## The outward shift of the neighbours, maximum shift of a host atom, defect formation energy and gap between filled and empty levels of point defects in crystals that contain yttrium

Here are the outward shift of the neighbours, maximum shift of a host atom, defect formation energy and gap between filled and empty levels I calculated for 14 point defects in crystals that contain yttrium, using r2SCAN as implemented in VASP.

| crystal | crystal structure | defect | mean outward shift of neighbours (Å) | max. shift of a host atom (Å) | defect formation energy (eV) | gap between filled and empty levels (eV) |
|---|---|---|---|---|---|---|
| YVO4 | I4_1/amd | V vacancy, cell of 35 atoms | -0.450 | 1.7 | 13.35 | 1.18 |
| YNbO4 | P2_1 | Nb vacancy, cell of 23 atoms | 0.466 | 1.6 | 15.05 | 1.82 |
| LaYP2O8 | I-4m2 | P vacancy (site 1 of 2), cell of 35 atoms | -0.291 | 1.5 | 13.22 | 1.04 |
| LaYAl2O6 | Imm2 | Al-on-Y antisite, cell of 40 atoms | -0.304 | 0.6 | 4.41 | 4.89 |
| YAlO3 | Imma | Al-on-Y antisite, cell of 40 atoms | -0.290 | 0.5 | 3.97 | 4.95 |
| YScO3 | P2_1/m | Y-on-Sc antisite, cell of 30 atoms | 0.078 | 0.2 | -0.15 | 4.53 |
| Y3ScIn2N6 | Pmmm | N vacancy (next to 4 In and 2 Y), cell of 23 atoms | 0.032 | 0.1 | 1.72 | 0.00 |
| Y3C2I | P-3m1 | Y vacancy (6-fold site), cell of 23 atoms | 0.127 | 0.1 | 7.68 | 0.00 |
| Y3Au3Sb4 | I-43d | Au-on-Sb antisite, cell of 40 atoms | 0.056 | 0.1 | 1.26 | 0.00 |
| YPtBi | half-Heusler | Bi vacancy, cell of 23 atoms | 0.098 | 0.1 | 3.34 | 0.00 |
| Y3Sc2AlN6 | P3m1 | Sc-on-Y antisite (site 2 of 3), cell of 36 atoms | -0.068 | 0.1 | -0.44 | 0.60 |
| YSc2N3 | P2/m | Y-on-Sc antisite (site 1 of 3), cell of 24 atoms | 0.060 | 0.1 | 0.39 | 0.39 |
| YNiSb | half-Heusler | Ni-on-Sb antisite, cell of 24 atoms | 0.036 | 0.1 | 4.04 | 0.00 |
| NaYS2 | R-3m | Na vacancy, cell of 27 atoms | 0.048 | 0.0 | 4.01 | 0.00 |

The gap between filled and empty levels follows the maximum shift of a host atom fairly well, in the sense that crystals whose maximum shift of a host atom is larger mostly have a larger gap between filled and empty levels too. The V vacancy in YVO4 and the Al-on-Y antisite in YAlO3 go against the trend. With a maximum shift of a host atom of 1.7 Å, the V vacancy in YVO4 lies above the Al-on-Y antisite in YAlO3 at 0.5 Å, while its gap between filled and empty levels is smaller, at 1.18 eV against 4.95 eV.

The defects considered are neutral, and the energies are for exchanging atoms with the pure elements.